Here are 13 crystals that contain aluminium with their formation energy and shear modulus, all calculated with PET-MAD-S 1.6 in UPET.

```
crystal             formation energy (eV/atom)  shear modulus (GPa)
K3NaAl2In2 (P-4m2)                        0.02                  9.0
Al2In (CdI2 type)                         0.15                 11.2
Al2CuAgTe4 (P1)                          −0.39                 17.2
AlGaIn2Sb4 (Cm)                          −0.23                 23.5
Al5Sb3P2 (R3m)                           −0.36                 32.3
AlIn2AsP2 (Cm)                           −0.47                 34.0
AlBSbAs (Pmm2)                            0.08                 48.8
AlGa4P5 (Imm2)                           −0.56                 48.9
YAlIn2N4 (I-42m)                         −0.83                 51.2
Al3B5As8 (Cm)                            −0.01                 57.6
Al4P3N (P-43m)                           −0.77                 62.3
Al2CuIr (P4/mmm)                         −0.64                 83.4
YScAl2N4 (R3m)                           −1.61                138.8
```

The shear modulus and the formation energy mostly run against each other. A higher shear modulus usually comes with a lower formation energy. AlBSbAs and Al2CuAgTe4 go against this: AlBSbAs has the higher shear modulus (48.8 GPa against 17.2 GPa), yet its formation energy is higher, 0.08 eV/atom against −0.39 eV/atom.

This kind of calculation leaves open whether each of these crystals can be made, and a few of them exist only on paper.